Below are the outward shift of the neighbours, maximum shift of a host atom and gap between filled and empty levels of 9 point defects in crystals that contain sulfur. They were calculated with tblite, using GFN1-xTB.

```
crystal    crystal structure                                                                               defect  mean outward shift of neighbours (Å)  max. shift of a host atom (Å)  gap between filled and empty levels (eV)
WSeS                   P-3m1                                                   Se-on-S antisite, cell of 24 atoms                                   0.0                           0.02                                      1.39
W3MoSe6S2               P3m1                                     S-on-Se antisite (site 3 of 6), cell of 36 atoms                                   0.0                           0.04                                      0.97
MoSeS                      –                                            Se-on-S antisite, sheet, cell of 36 atoms                                   0.0                           0.05                                      1.26
PtS2                       –                                            S-on-Pt antisite, sheet, cell of 36 atoms                                  -0.1                           0.11                                      1.09
W4Se3S5                 P3m1                                           Se vacancy (site 2 of 3), cell of 35 atoms                                  -0.1                           0.15                                      0.12
WMoSe2S2                P3m1                                           S vacancy (next to 3 Mo), cell of 23 atoms                                  -0.1                           0.16                                      0.45
W3MoSe4S4               P3m1                                           Se vacancy (site 2 of 4), cell of 35 atoms                                  -0.1                           0.16                                      0.66
MoS2                     R3m  S vacancy (site 2 of 2), +1.5% biaxial strain in the (0001) plane, cell of 35 atoms                                  -0.1                           0.20                                      0.78
W2Mo2SeS7                 Cm                                   W vacancy (next to 4 S and 2 Se), cell of 23 atoms                                   0.0                           0.51                                      0.00
```

At 0.51 Å, the W vacancy in W2Mo2SeS7 showed the largest maximum shift of a host atom of the table. The Se-on-S antisite in WSeS showed the smallest maximum shift of a host atom, at 0.02 Å. As a tendency, the maximum shift of a host atom was smaller for crystals with a larger gap between filled and empty levels. The S vacancy in MoS2 was an exception when compared with the Se vacancy in W4Se3S5. Its gap between filled and empty levels was larger, 0.78 eV against 0.12 eV, and yet its maximum shift of a host atom was larger, 0.20 Å against 0.15 Å.